We calculated the ionisation energy, band gap and electron affinity for 7 sheets that contain lead and collected the results in the table below. The method was HSE06@PBE, and the program was GPAW 26.7.0. As a first step, done beforehand, the crystal structures had been relaxed with rev-vdW-DF2.

| crystal | form | ionisation energy (eV) | band gap (eV) | electron affinity (eV) |
|---|---|---|---|---|
| BaSn2PbF8 | 2 layers | 6.7 | 5.0 | 1.7 |
| PbC2O4 | 2 layers | 6.7 | 4.4 | 2.3 |
| SnPb2O3 | 2 layers | 4.5 | 2.0 | 2.5 |
| Sn2PbO3 | 2 layers | 5.0 | 2.1 | 2.9 |
| PbI2 | 4 layers | 6.5 | 2.9 | 3.6 |
| PbCl2 | single layer | 8.0 | 4.1 | 4.0 |
| PbBr2 | 3 layers | 7.5 | 3.4 | 4.0 |

Looking down the ionisation energy column, we found the largest value for PbCl2 (8.0 eV) and the smallest for SnPb2O3 (4.5 eV). The band gap and the ionisation energy tended to move together. Crystals whose band gap was larger mostly had an ionisation energy that was higher.

The trend breaks for BaSn2PbF8 and PbCl2. Although the band gap of BaSn2PbF8 is larger (5.0 eV, compared with 4.1 eV for PbCl2), the ionisation energy of BaSn2PbF8 is lower (6.7 eV, compared with 8.0 eV). The 3 crystals that contain oxygen had a mean ionisation energy of 5.4 eV. For the other crystals the mean was 7.2 eV.